Crystals that contain cadmium: calculated band gaps

We calculated the band gaps of 9 crystals that contain cadmium with HSE03, using the unnamed plane-wave code, and the results are collected in the table. The structures used here were not relaxed with the same method. They had been relaxed earlier with PBEsol. The mean atomic mass in the table is taken from the formula rather than from the calculations.

| crystal | structure | mean atomic mass (u) | band gap (eV) |
|---|---|---|---|
| ZnCdO2 | P3m1 | 52.4 | 1.3 |
| MgCd7O8 | P3m1 | 58.7 | 0.9 |
| CdO | wurtzite | 64.2 | 0.9 |
| ZnCdHg4S6 | Cm | 97.7 | 0.9 |
| Mg5Cd2O7 | C2/m | 32.7 | 2.9 |
| MgCdO2 | R-3m | 42.2 | 2.7 |
| Mg2Zn3CdO6 | P3m1 | 37.8 | 2.8 |
| Mn3CdGe2 | P6/mmm | 70.4 | 0.0 |
| Mg3Zn2CdO6 | P3m1 | 34.3 | 2.1 |

The mean atomic mass and the band gap tend to run against each other. Where the mean atomic mass is higher, the band gap is mostly smaller. The tendency does not always hold. For ZnCdHg4S6 the mean atomic mass is 97.7 u, for Mn3CdGe2 it is 70.4 u. The band gap of ZnCdHg4S6 is 0.9 eV, which is larger than the 0.0 eV of Mn3CdGe2. The largest band gap in the table belongs to Mg5Cd2O7, at 2.9 eV, and the smallest to Mn3CdGe2, at 0.0 eV. If we separate out the 5 crystals that contain magnesium, their mean band gap is 2.3 eV, against 0.8 eV for the rest.